This table covers 7 crystals of space group P4/mmm. Its columns show the minimum direct gap, maximum zone-centre phonon frequency without LO shift and elastic constant C44. Each value is the result of a calculation with PBE, done in the unnamed plane-wave code.

| crystal | minimum direct gap (eV) | max. phonon at Γ, no LO shift (cm⁻¹) | C44 (GPa) |
|---|---|---|---|
| Ba2ZrSnO6 | 2.4 | 678.1 | 86.08 |
| LiSn2BiO6 | 2.6 | 745.2 | 51.65 |
| Cd2AgCCl | 0.7 | 482.3 | 17.05 |
| LiLaTi2O6 | 2.2 | 771.2 | 69.11 |
| Ba2TaAlO6 | 1.4 | 672.6 | 118.27 |
| Li6BiAs | 0.6 | 398.7 | 45.66 |
| La2YAl3O9 | 3.5 | 790.7 | 147.03 |

Sort the crystals by minimum direct gap, and the maximum zone-centre phonon frequency without LO shift mostly climbs along with it. Ba2ZrSnO6 and LiLaTi2O6 go against the trend. The minimum direct gap is 2.4 eV for Ba2ZrSnO6 and 2.2 eV for LiLaTi2O6. But the maximum zone-centre phonon frequency without LO shift is 678.1 cm⁻¹ for Ba2ZrSnO6 and 771.2 cm⁻¹ for LiLaTi2O6, so it is lower for Ba2ZrSnO6. La2YAl3O9 has the highest maximum zone-centre phonon frequency without LO shift in the table, at 790.7 cm⁻¹. Li6BiAs has the lowest, at 398.7 cm⁻¹.